All values in the table were calculated with PBE in the unnamed code and give the work function and mean nearest-neighbour distance of 6 films that contain carbon.

| crystal | crystal structure | film | work function (eV) | mean nearest-neighbour distance (Å) |
|---|---|---|---|---|
| LaC2(110) | – | 14 Å, La at the surface | 2.40 | 1.7443 |
| Si5GeC2(010) | Cm | 7.1 Å | 4.34 | 1.8927 |
| HfC(110) | rock salt | 4.9 Å | 3.66 | 2.2690 |
| Nb2AlC(10-10) | P6_3/mmc | 10.8 Å | 4.02 | 2.3163 |
| Hf2TiCN2(010) | Imm2 | 9.0 Å | 2.76 | 2.1523 |
| Fe3C(100) | Pnma | 12.5 Å | 4.14 | 1.9656 |

In the table, the largest work function belongs to Si5GeC2(010) (4.34 eV) and the smallest work function to LaC2(110) (2.40 eV). The work function and the mean nearest-neighbour distance show no clear relation in this table.